## Crystals of space group Cmmm: maximum atomic spin moment, mean nearest-neighbour distance and density

Here 19 crystals of space group Cmmm appear with their maximum atomic spin moment, mean nearest-neighbour distance and density, each computed with PBEsol using VASP.

| crystal | max. spin moment of an atom (μB) | mean nearest-neighbour distance (Å) | density (g/cm³) |
|---|---|---|---|
| CrPt5 | 2.436 | 2.697 | 19.512 |
| Mn3Co2NiPb6 | 2.389 | 2.677 | 11.689 |
| CoW5 | 1.237 | 2.651 | 18.098 |
| NbFe | 1.715 | 2.589 | 8.786 |
| LaGdRu4Si4 | 6.807 | 2.533 | 7.999 |
| Fe3Co2Pt | 2.557 | 2.491 | 11.383 |
| Fe2CoCu | 2.471 | 2.491 | 8.844 |
| Mn2Ni5Pt | 3.164 | 2.488 | 10.840 |
| Fe4Co5Pt | 2.580 | 2.394 | 10.313 |
| V2Se5 | 0.643 | 2.366 | 4.750 |
| GaCo2 | 0.712 | 2.350 | 9.186 |
| VSeO | 1.378 | 2.099 | 5.795 |
| Ti3CrC2N2 | 1.921 | 2.087 | 5.524 |
| AlInFe4B4 | 1.148 | 2.018 | 7.091 |
| Hf2TiNbO8 | 0.441 | 2.013 | 7.378 |
| Ta2NbVO8 | 2.029 | 2.006 | 7.721 |
| Cr4CN3 | 1.810 | 2.004 | 6.553 |
| ZrHf2VO8 | 0.976 | 1.996 | 7.372 |
| NbV2RuO8 | 0.265 | 1.912 | 5.742 |

The density ranges from 4.750 g/cm³ for V2Se5 to 19.512 g/cm³ for CrPt5. In most pairs of crystals, the one with the larger mean nearest-neighbour distance also has the higher density.

V2Se5 and Ta2NbVO8 go against this tendency: V2Se5 has the larger mean nearest-neighbour distance (2.366 Å against 2.006 Å), yet its density is lower (4.750 g/cm³ against 7.721 g/cm³). Averaged over the 4 crystals that contain platinum, the density is 13.012 g/cm³. The remaining crystals average 8.169 g/cm³.

Whether every one of these crystals can be made remains open, since calculations of this kind do not show it. Some exist only on paper.